The table lists the Debye temperature, elastic constant C13 and elastic constant C33 of 15 crystals of space group R-3m that contain sulfur, calculated with MACE-MPA-0 in MACE.

\begin{tabular}{lrrr}
\hline
crystal & elastic Debye temperature (K) & C13 (GPa) & C33 (GPa) \\
\hline
CsPt2S3 & 175 & 17.6 & 46.8 \\
Sn2SeS & 213 & 44.3 & 67.8 \\
AgAsS2 & 252 & 53.2 & 84.6 \\
MoSn3S8 & 263 & 12.7 & 72.6 \\
BaMgS2 & 266 & 34.6 & 94.3 \\
NaSbS2 & 291 & 25.5 & 57.0 \\
TiSn3S8 & 301 & 25.7 & 88.1 \\
CsCrS2 & 301 & 25.4 & 93.3 \\
CoCuS2 & 351 & 61.3 & 306.2 \\
MnCoS2 & 358 & 63.4 & 122.7 \\
SrMgS2 & 372 & 33.1 & 109.0 \\
LiMnS2 & 383 & 18.3 & 66.2 \\
Sc2AsS & 466 & 52.2 & 142.4 \\
CaMgS2 & 485 & 37.9 & 125.7 \\
Mg6ZnS7 & 489 & 37.1 & 140.7 \\
\hline
\end{tabular}

- No crystal in the table exceeds the Debye temperature of Mg6ZnS7 (489 K), and none falls below that of CsPt2S3 (175 K).
- As a tendency, crystals whose elastic constant C33 is higher also have a higher Debye temperature.
- A counterexample is BaMgS2, whose elastic constant C33 of 94.3 GPa is higher than the 66.2 GPa of LiMnS2, while its Debye temperature, 266 K, is lower than the 383 K found for LiMnS2.
- The Debye temperature decreases at each step of the series CaMgS2 485 K, SrMgS2 372 K, BaMgS2 266 K, where a single element moves down its group.